The mean nearest-neighbour distance and surface energy of films that contain iron, as calculated

All values in the table come from SevenNet-l3i5 calculations in SevenNet, and they cover the mean nearest-neighbour distance and surface energy of 11 films that contain iron.

| crystal | crystal structure | film | mean nearest-neighbour distance (Å) | surface energy (J/m²) |
|---|---|---|---|---|
| NaFe2Sb2(100) | I4/mmm | 3.5 Å | 2.5839 | 0.7 |
| NaFeAs(100) | P4/nmm | 5.9 Å | 2.5408 | 0.6 |
| FeAgAs(001) | P4/nmm | 6.1 Å | 2.5283 | 0.3 |
| AlFe(110) | CsCl type | 8.1 Å | 2.4728 | 1.6 |
| FeNi4Pt2(11-20) | R-3m | 5.3 Å | 2.4058 | 1.9 |
| FeCo2Ni(110) | P4/mmm | 5.2 Å | 2.3990 | 2.4 |
| YFe2Si2(100) | I4/mmm | 5.9 Å | 2.3529 | 2.0 |
| FePdSi4(11-20) | R-3m | 7.5 Å | 2.3106 | 1.4 |
| FeSi(10-10) | NiAs type | 4.8 Å | 2.2511 | 1.8 |
| FeNi3B2(110) | Fmm2 | 5.4 Å | 2.0178 | 2.5 |
| FeCoB2(010) | Amm2 | 5.7 Å | 1.9408 | 2.7 |

FeCoB2(010) has the highest surface energy in the table, at 2.7 J/m², and FeAgAs(001) the lowest, at 0.3 J/m². Where the mean nearest-neighbour distance is larger, the surface energy tends to be lower. FeNi4Pt2(11-20) doesn't follow this. Its mean nearest-neighbour distance is larger than that of FePdSi4(11-20) (2.4058 Å against 2.3106 Å), yet its surface energy, 1.9 J/m², is higher than the 1.4 J/m² of FePdSi4(11-20). The 3 crystals that contain nickel have a mean surface energy of 2.3 J/m², and the others one of 1.4 J/m².